**Calculated Young's modulus, elastic constant C12, transverse speed of sound and maximum zone-centre phonon frequency without LO shift of crystals of the Cu3Au type**

The following table gives 11 crystals of the Cu3Au type together with their Young's modulus, elastic constant C12, transverse speed of sound and maximum zone-centre phonon frequency without LO shift, as obtained from PBE calculations run in VASP 6.6.1.

| crystal | Young's modulus (GPa) | C12 (GPa) | transverse speed of sound (km/s) | max. phonon at Γ, no LO shift (cm⁻¹) |
|---|---|---|---|---|
| LiPd3 | 111.0 | 106.81 | 2.11 | 340.03 |
| MnNi3 | 230.1 | 136.39 | 3.26 | 282.03 |
| Ni3Sb | 165.6 | 128.03 | 2.56 | 237.06 |
| Mg3In | 48.6 | 27.59 | 2.34 | 230.74 |
| ScPt3 | 242.7 | 153.75 | 2.40 | 219.50 |
| ZrZn3 | 118.3 | 79.49 | 2.54 | 210.83 |
| PdPt3 | 163.3 | 202.92 | 1.79 | 197.28 |
| Ag3Pt | 94.7 | 109.47 | 1.65 | 169.95 |
| Ag3Au | 77.4 | 91.83 | 1.52 | 153.55 |
| LaSn3 | 70.6 | 42.43 | 1.93 | 135.99 |
| Ag3Hg | 60.1 | 72.98 | 1.38 | 133.13 |

As a rule, though not without exceptions, the crystals whose transverse speed of sound is higher also have a higher maximum zone-centre phonon frequency without LO shift. Not every pair follows this pattern. Compare ZrZn3 and LiPd3: ZrZn3 has the higher transverse speed of sound, 2.54 km/s to 2.11 km/s, and still its maximum zone-centre phonon frequency without LO shift, 210.83 cm⁻¹, is lower than the 340.03 cm⁻¹ of LiPd3.